The workflow computed change in volume per atom and distance to the site's neighbours for 13 point defects in crystals that contain mercury. It used PBEsol as the method and VASP as the program. The results are collected in the following table.

```
crystal     crystal structure                                                               defect  change in volume (%)  mean distance to neighbours (Å)
HgGeN2                   P3m1                                                               25% Li                 −5.43                           2.0310
MgZn2HgS4                P3m1                                                              6.25% N                 −3.32                           2.0276
Cd2HgTeS2                P3m1                                            P-doped, cell of 24 atoms                 −0.80                           2.4641
Cd5HgTeSe5               P3m1                                           Ag-doped, cell of 36 atoms                 −0.80                           2.6013
CdHg3Se4                P-42m  Mg-doped, −0.5% biaxial strain in the (001) plane, cell of 32 atoms                 −0.57                           2.5827
HgTe                   P3_121                                           Bi-doped, cell of 24 atoms                 −0.18                           2.9159
ZnCd2HgTe4               P3m1                                           Bi-doped, cell of 32 atoms                  0.20                           2.7683
TaHg3              Cu3Au type                                                             4.17% Pb                  0.71                           3.0567
CdHgS2                 P6_3mc                                           Se-doped, cell of 32 atoms                  0.85                           2.6201
HgZnTe2                   R3m                                                             12.5% In                  0.85                           2.8189
Hg5Te4S                  Imm2                                                               25% Bi                  0.91                           2.8429
HgPd                   P4/mmm                                                               25% Au                  2.54                           2.9177
HgS               zinc blende                                            I-doped, cell of 32 atoms                  3.17                           3.0181
```

Sorting by change in volume per atom gives a rough picture of the distance to the site's neighbours. Crystals with a larger change in volume per atom mostly also have a larger distance to the site's neighbours. Compare Se-doped CdHgS2 with Bi-doped HgTe. The change in volume per atom is 0.85 % for Se-doped CdHgS2 and −0.18 % for Bi-doped HgTe, so it is larger for Se-doped CdHgS2. The distance to the site's neighbours is 2.6201 Å for Se-doped CdHgS2 and 2.9159 Å for Bi-doped HgTe, which is smaller for Se-doped CdHgS2.